**Band gaps of crystals that contain iodine from calculation**

The table lists the band gaps of 9 crystals that contain iodine, calculated with HSE06@PBE in GPAW. Structural relaxation was done separately, with PBE, before these calculations. Mean atomic masses are obtained from the chemical formula, not from the calculations.

```
crystal             band gap (eV)  mean atomic mass (u)
Cs2BaPbI6 (P4/mmm)            2.6                 137.2
Ba2SeI2 (Ibam)                3.5                 121.5
NaAg3I4 (P-43m)               2.9                 106.8
K2SnI6 (P4/mnc)               1.3                 106.5
AlAuAsI (R3m)                 1.7                 106.4
Cs2IF (R-3m)                  4.5                 102.9
CsSrI2Cl (P4/mmm)             4.8                 102.0
NaI (rock salt)               4.5                  74.9
LiI (rock salt)               5.2                  66.9
```

The band gap ranges from 1.3 eV for K2SnI6 to 5.2 eV for LiI. As a tendency, the mean atomic mass is lower for the crystals with a larger band gap. Ba2SeI2 and AlAuAsI run against this tendency. The band gap is 3.5 eV for Ba2SeI2 and 1.7 eV for AlAuAsI, but the mean atomic mass of Ba2SeI2, 121.5 u, is higher than that of AlAuAsI, 106.4 u.